Using SIESTA 5.4.2 with PBE, we calculated the volume per atom and minimum optical phonon frequency for 6 crystals that contain silicon. The table shows what came out.

| crystal | structure | volume per atom (Å³) | min. optical phonon at Γ (cm⁻¹) |
|---|---|---|---|
| ZnSiN2 | P-6m2 | 11.9 | -237.11 |
| Hf2WSiO8 | I-4m2 | 12.1 | -77.53 |
| Co2IrSi6 | I4/mmm | 13.9 | 99.75 |
| Co2PtSi6 | I4/mmm | 14.1 | 102.90 |
| SiGe6O8 | P6_3mc | 16.9 | -95.66 |
| CaMgSi | Pnma | 23.1 | 122.68 |

CaMgSi has the largest volume per atom here, 23.1 Å³, while ZnSiN2 has the smallest volume per atom, 11.9 Å³. As a rule of thumb for this table, the volume per atom is larger in crystals whose minimum optical phonon frequency is higher. Not every pair fits. Co2IrSi6 has a minimum optical phonon frequency of 99.75 cm⁻¹ and SiGe6O8 one of -95.66 cm⁻¹, so the minimum optical phonon frequency of Co2IrSi6 is higher, but the volume per atom of Co2IrSi6 is smaller: 13.9 Å³, compared with 16.9 Å³ for SiGe6O8.

Since PBE usually overestimates volumes a little, the densities obtained from it are usually slightly lower than measured. Negative values in the phonon table should be read as imaginary frequencies, and any imaginary frequency tells us the structure is not stable in the form given here.